**Table of lattice parameter a and transverse speed of sound for crystals with the Heusler structure**

This table contains calculated lattice parameter a and transverse speed of sound for 14 crystals with the Heusler structure. Method: PET-OMat-S. Program: UPET.

| crystal | a (Å) | transverse speed of sound (km/s) |
|---|---|---|
| VAlFe2 | 5.7019 | 4.439 |
| Al2FeRh | 5.8707 | 3.837 |
| NbAlRu2 | 6.1971 | 3.552 |
| TiMnCo2 | 5.8474 | 3.429 |
| Al2CoCu | 5.8320 | 3.221 |
| LiAl2Rh | 6.0301 | 3.206 |
| Ti2NbPt | 6.3642 | 2.515 |
| CuRh2Sn | 6.2117 | 2.462 |
| Ti2AlRu | 6.2707 | 2.216 |
| V2WMo | 6.1550 | 2.171 |
| KLi2Sb | 7.2151 | 1.996 |
| TiV2W | 6.1956 | 1.879 |
| In2CoCu | 6.3606 | 1.698 |
| TiGa2Ag | 6.4494 | 1.496 |

The highest transverse speed of sound in the table belongs to VAlFe2 (4.439 km/s), the lowest transverse speed of sound to TiGa2Ag (1.496 km/s). A higher transverse speed of sound mostly goes with a smaller lattice parameter a in this set. The tendency does not hold in every case. Compare Ti2NbPt and TiV2W: the former has the higher transverse speed of sound (2.515 km/s against 1.879 km/s), but its lattice parameter a is larger (6.3642 Å against 6.1956 Å).